## Crystals of space group C2/m that contain copper, calculated net spin moments per atom

For 7 crystals of space group C2/m that contain copper, the net spin moments per atom were calculated at the LDA level in FLEUR. The results are tabulated below. All calculations used structures previously relaxed at the PBEsol level. Unlike the other columns, the mean atomic mass came directly from the composition.

| crystal | mean atomic mass (u) | net moment per atom (μB) |
|---|---|---|
| Cr2CuO3 | 36 | 0.2 |
| Ni2CuO3 | 38 | 0.1 |
| CoNiCu | 60 | 0.7 |
| Ni3Cu4 | 61 | 0.0 |
| CoCu5 | 63 | 0.2 |
| Ni2Cu2Ru | 69 | 0.1 |
| CoCuAu2 | 129 | 0.4 |

No clear relation between the mean atomic mass and the net spin moment per atom was found in this table. A mean net spin moment per atom of 0.4 μB was found for the 3 crystals that contain cobalt, compared with 0.1 μB for the remainder.